Calculated with PBE+D3(BJ) in VASP: density of states near the Fermi level and distance to the site's neighbours for 10 point defects in crystals that contain tungsten.

| crystal | crystal structure | defect | DOS within 0.4 eV of the Fermi level (states/eV per atom) | mean distance to neighbours (Å) |
|---|---|---|---|---|
| NbW3S8 | Imm2 | 12.5% Cl | 0.02 | 2.48 |
| VW3S8 | P-6m2 | 16.7% Bi | 0.24 | 2.80 |
| TaWSe2S2 | P-6m2 | Ga-doped, cell of 24 atoms | 0.30 | 2.50 |
| NbWSeS3 | P3m1 | 8.33% Br | 0.31 | 2.60 |
| VWS4 | P-6m2 | 6.25% Br | 0.32 | 2.54 |
| NbWTe2Se2 | P3m1 | Cl-doped, cell of 24 atoms | 0.35 | 2.58 |
| NbWSe2S2 | P3m1 | N-doped, cell of 24 atoms | 0.37 | 2.01 |
| TaWTeS3 | P3m1 | 3.7% N | 0.38 | 2.04 |
| TaWSe4 | P-6m2 | P-doped, cell of 24 atoms | 0.47 | 2.42 |
| VWTe2S2 | P-6m2 | 12.5% Sb | 0.48 | 2.76 |

Here distance to the site's neighbours says little about density of states near the Fermi level.